### Maximum atomic spin moment and mean nearest-neighbour distance for a set of crystals of space group Pm that contain silver

We calculated the maximum atomic spin moment and mean nearest-neighbour distance of 6 crystals of space group Pm that contain silver with PBEsol in the unnamed code, and the table summarizes the results. The mean atomic mass in the table is not a result of the calculations. It follows directly from the formula.

```
crystal      max. spin moment of an atom (μB)  mean nearest-neighbour distance (Å)  mean atomic mass (u)
CoNiCu4Ag2                                1.7                                2.514                    73
CoAg2Sn                                   1.4                                2.643                    98
Co3CuAg2Ir6                               1.4                                2.562                   134
Co9CuAg2                                  1.7                                2.421                    67
Co2CuAg2Ir7                               1.6                                2.587                   145
Co8CuAg2Ir                                1.8                                2.459                    79
```

Of all the crystals listed, CoAg2Sn has the largest mean nearest-neighbour distance, at 2.643 Å. The smallest value belongs to Co9CuAg2, at 2.421 Å. Crystals with a larger maximum atomic spin moment mostly have a smaller mean nearest-neighbour distance, though this is a tendency and not a strict rule. Compare Co2CuAg2Ir7 with Co3CuAg2Ir6. Although Co2CuAg2Ir7 has the larger maximum atomic spin moment (1.6 μB versus 1.4 μB), its mean nearest-neighbour distance of 2.587 Å is larger than the 2.562 Å of Co3CuAg2Ir6.

Calculations of this kind do not tell us whether all of these crystals can actually be made, and some of them exist only on paper.